I calculated the substitution energy and change in volume per atom of 6 cadmium-doped crystals that contain thallium with r2SCAN, using VASP 6.6.1, and the table lists the results.

| crystal | crystal structure | defect | substitution energy (eV) | change in volume (%) |
|---|---|---|---|---|
| TlBiSeS | R3m | Cd-doped, cell of 28 atoms | 0.9 | -1.45 |
| GaTlTe2 | I4/mcm | Cd-doped, cell of 32 atoms | 0.7 | -0.79 |
| Li5Tl2 | R-3m | Cd-doped, cell of 28 atoms | 0.3 | -0.24 |
| LaTl3 | Cu3Au type | Cd-doped, cell of 32 atoms | 0.2 | -0.36 |
| TlCu2Te2 | I4/mmm | Cd-doped, cell of 25 atoms | -0.2 | 3.23 |
| TlS | I4/mcm | Cd-doped, cell of 32 atoms | -0.2 | -2.66 |

Between substitution energy and change in volume per atom there is no evident link in these data.

All defects here are neutral. Their energies refer to atoms exchanged with the pure elements.